Below are 11 point defects in crystals that contain scandium with their maximum shift of a host atom and defect formation energy. All values were calculated with SevenNet-l3i5 using SevenNet 0.13.0.

```
crystal       crystal structure                                               defect  max. shift of a host atom (Å)  defect formation energy (eV)
ScP                   rock salt                     O interstitial, cell of 33 atoms                            0.5                          -2.1
ScAu3                  P6_3/mmc                    Au interstitial, cell of 25 atoms                            0.6                           2.9
YSc3AlN5                    R3m                     N interstitial, cell of 31 atoms                            0.7                           1.9
LuScSi2O7                    C2                    Lu interstitial, cell of 34 atoms                            0.9                           3.7
LaSc2S4I                 P4/mmm                          S vacancy, cell of 31 atoms                            0.3                           2.2
Sc3Al2InN6                 P3m1            N vacancy (site 4 of 6), cell of 47 atoms                            0.1                           1.8
Sc2Sb2Te3Se3                  –    Sb vacancy (3-fold site), sheet, cell of 19 atoms                            0.9                           1.1
ScN                   rock salt                     N interstitial, cell of 33 atoms                            0.6                           7.3
Sc3AlN4                    C2/m  N vacancy (next to 1 Al and 5 Sc), cell of 31 atoms                            0.2                           3.5
YScSi2O7                     C2                     O interstitial, cell of 34 atoms                            0.9                           1.9
Sc4SeS5                       –     S vacancy (site 3 of 5), sheet, cell of 29 atoms                            2.3                           1.5
```

Maximum shift of a host atom does not follow defect formation energy in any clear way across these crystals. Of all entries, the S vacancy in Sc4SeS5 has the largest maximum shift of a host atom, at 2.3 Å, and the N vacancy in Sc3Al2InN6 the smallest, at 0.1 Å. Defect energies: neutral defects, with atoms exchanged with the pure elements.